Here the density and mean nearest-neighbour distance of 10 crystals of space group P4/mmm are shown. Each value was calculated in the chgnet package, with CHGNet 0.3.0 as the method.

```
crystal     density (g/cm³)  mean nearest-neighbour distance (Å)
SrTiFe2O6             5.084                                 2.03
Sr2ScVO6              4.762                                 2.10
TiMo5                 9.208                                 2.74
LuAl2InAs4            6.195                                 2.73
Hf2SeSF4              5.111                                 2.19
SrCaZr2O6             4.614                                 2.26
MgZnO2                5.104                                 2.13
V2ZnAl                5.730                                 2.59
ZnCdO2                7.221                                 2.29
Mn2CoNi               7.782                                 2.50
```

It can be seen that mean nearest-neighbour distance and density mostly rise together: the crystals with a larger mean nearest-neighbour distance usually have a higher density. The trend does not hold everywhere. Compared with Mn2CoNi, LuAl2InAs4 has a larger mean nearest-neighbour distance (2.73 Å against 2.50 Å), but its density is lower (6.195 g/cm³ against 7.782 g/cm³). Another exception is seen when SrCaZr2O6 is compared with SrTiFe2O6. Although the mean nearest-neighbour distance of SrCaZr2O6 is larger (2.26 Å versus 2.03 Å), the density of SrCaZr2O6 is lower, with 4.614 g/cm³ against 5.084 g/cm³. For TiMo5, the mean nearest-neighbour distance is largest in the table, at 2.74 Å. For SrTiFe2O6, it is smallest, at 2.03 Å. TiMo5 and LuAl2InAs4 have nearly the same mean nearest-neighbour distance, 2.74 Å and 2.73 Å, but clearly different values of density: 9.208 g/cm³ for TiMo5 and 6.195 g/cm³ for LuAl2InAs4.